**Calculated change in volume per atom and distance to the site's neighbours for lutetium-doped crystals**

For 10 lutetium-doped crystals, the change in volume per atom and distance to the site's neighbours were calculated at the PBEsol level using the unnamed plane-wave code. The results are collected in the following table.

| crystal | crystal structure | defect | change in volume (%) | mean distance to neighbours (Å) |
|---|---|---|---|---|
| BaTiO3 | R3m | Lu-doped, cell of 35 atoms | 3.0 | 2.16 |
| ScB2 | P6/mmm | Lu-doped, cell of 54 atoms | 0.6 | 2.53 |
| MoP | WC type | Lu-doped, cell of 36 atoms | 1.7 | 2.54 |
| PbTe | rock salt | Lu-doped, cell of 32 atoms | -0.8 | 3.07 |
| BaLa2MnS5 | I4/mcm | Lu-doped, cell of 36 atoms | -1.3 | 2.88 |
| SrSiO3 | cubic perovskite | Lu-doped, cell of 40 atoms | 1.4 | 2.52 |
| ThBiSe | P4/nmm | Lu-doped, cell of 24 atoms | -0.7 | 3.16 |
| LaIr3Ge2 | P6/mmm | Lu-doped, cell of 36 atoms | -0.7 | 3.36 |
| LaY3O6 | P3m1 | Lu-doped, cell of 40 atoms | -0.3 | 2.17 |
| HfNb3O6 | R-3 | Lu-doped, cell of 40 atoms | 0.6 | 2.18 |

As a rule, though not without exception, a crystal with a larger distance to the site's neighbours has a smaller change in volume per atom. An exception: Lu-doped MoP has a larger distance to the site's neighbours than Lu-doped LaY3O6 (2.54 Å and 2.17 Å), but the change in volume per atom of Lu-doped MoP, 1.7 %, is larger than that of Lu-doped LaY3O6, -0.3 %. Of all entries, Lu-doped LaIr3Ge2 has the largest distance to the site's neighbours (3.36 Å) and Lu-doped BaTiO3 the smallest (2.16 Å).